For this exercise, 9 crystals of the WC type were calculated with PBE in the unnamed code, and the table gives their lattice parameter c and maximum atomic spin moment.

```
crystal,c (Å),max. spin moment of an atom (μB)
ErY,5.790,2.4
DyEr,5.865,4.8
CaEu,6.466,7.1
CoW,4.226,0.6
CoRh,4.203,2.0
HfMn,4.494,3.2
TiAu,4.551,0.6
CoCu,4.252,1.7
ErLu,5.663,2.4
```

Crystals with a larger maximum atomic spin moment mostly have a larger lattice parameter c as well. Check CoRh and TiAu for yourself. CoRh has the larger maximum atomic spin moment (2.0 μB, against 0.6 μB for TiAu), yet its lattice parameter c (4.203 Å) is smaller than that of TiAu (4.551 Å). If we separate the 3 crystals that contain cobalt from the rest, the mean maximum atomic spin moment is 1.4 μB for the first group and 3.4 μB for the second.